Here we look at 12 single layers. For each one, the minimum direct gap and mean nearest-neighbour distance were calculated with r2SCAN+D3(BJ), using VASP 6.6.1.

| crystal | minimum direct gap (eV) | mean nearest-neighbour distance (Å) |
|---|---|---|
| SbAsI3Cl3 | 3.196 | 2.4985 |
| BP | 1.096 | 1.8459 |
| Mo2Se3S | 1.618 | 2.4641 |
| GaInO2 | 2.000 | 2.0231 |
| In4TeSe2S | 1.756 | 2.6285 |
| ZnSnTe2 | 1.439 | 2.7057 |
| BSb | 0.448 | 2.1456 |
| ScSbSe3 | 1.612 | 2.7213 |
| BiSbSe3 | 1.283 | 2.8541 |
| W2MoSe2S4 | 1.792 | 2.4281 |
| ZrSnSe2S2 | 0.791 | 2.5993 |
| BAs | 0.982 | 1.9429 |

The largest minimum direct gap in this table is that of SbAsI3Cl3, 3.196 eV, while the smallest is that of BSb, 0.448 eV. For these crystals, the mean nearest-neighbour distance and the minimum direct gap do not appear to be related in any clear way.